The following table gives the band gaps for 6 crystals of space group P1 that contain oxygen. These values come from WC calculations carried out in Quantum ESPRESSO. Structural relaxation had been carried out with r2SCAN before the present calculations. Mean atomic masses are obtained from the formula and are not results of the calculations.

| crystal | mean atomic mass (u) | band gap (eV) |
|---|---|---|
| Mg3ZnCd4O8 | 45 | 0.669 |
| Ta3NbO10 | 57 | 2.972 |
| Ta2SbAsO8 | 57 | 2.466 |
| MgZn3Cd4O8 | 50 | 0.159 |
| MgZnCd2O4 | 47 | 0.439 |
| NaLiLa2Hf4O12 | 61 | 3.822 |

The band gap is largest for NaLiLa2Hf4O12 (3.822 eV) and smallest for MgZn3Cd4O8 (0.159 eV). Crystals with a larger band gap tend to have a higher mean atomic mass as well. Mg3ZnCd4O8 departs from this trend. Its band gap is larger than that of MgZn3Cd4O8 (0.669 eV against 0.159 eV), yet its mean atomic mass is lower (45 u against 50 u). The 3 crystals that contain cadmium have a mean band gap of 0.422 eV, compared with 3.087 eV for the others.

Compared with measurement, band gaps from WC are usually too small.